Using UPET with PET-MAD-S 1.6, the surface energy and mean nearest-neighbour distance were calculated for 12 films with (100) faces, and the results are collected below.

| crystal | crystal structure | film | surface energy (J/m²) | mean nearest-neighbour distance (Å) |
|---|---|---|---|---|
| Cd4HgTe4Se(100) | Imm2 | 4.5 Å | 0.2 | 2.70 |
| PdSe2(100) | Pbca | 12.6 Å | 0.3 | 2.45 |
| Pb5Te4Se(100) | C2/m | 19.8 Å | 0.3 | 3.06 |
| WO3(100) | P4/ncc | 10.5 Å | 0.9 | 1.77 |
| Si2Ge3C(100) | Imm2 | 7.2 Å | 1.2 | 2.15 |
| Si2Ge2SnC(100) | Imm2 | 7.7 Å | 1.3 | 2.08 |
| Al3Cu2Ir(100) | Cmmm | 4.2 Å | 1.5 | 2.53 |
| NbAl3(100) | I4/mmm | 3.8 Å | 2.1 | 2.66 |
| TiNbSi4(100) | Amm2 | 7.0 Å | 2.2 | 2.46 |
| Co2C(100) | Pnnm | 6.4 Å | 2.8 | 1.86 |
| RuB2(100) | Pmmn | 7.1 Å | 2.9 | 1.87 |
| Ta2NbW5(100) | I4/mmm | 11.3 Å | 3.1 | 2.71 |

Of all entries, the mean nearest-neighbour distance is largest for Pb5Te4Se(100), at 3.06 Å, and smallest for WO3(100), at 1.77 Å. The surface energy and the mean nearest-neighbour distance of these crystals do not appear to be related in any systematic way.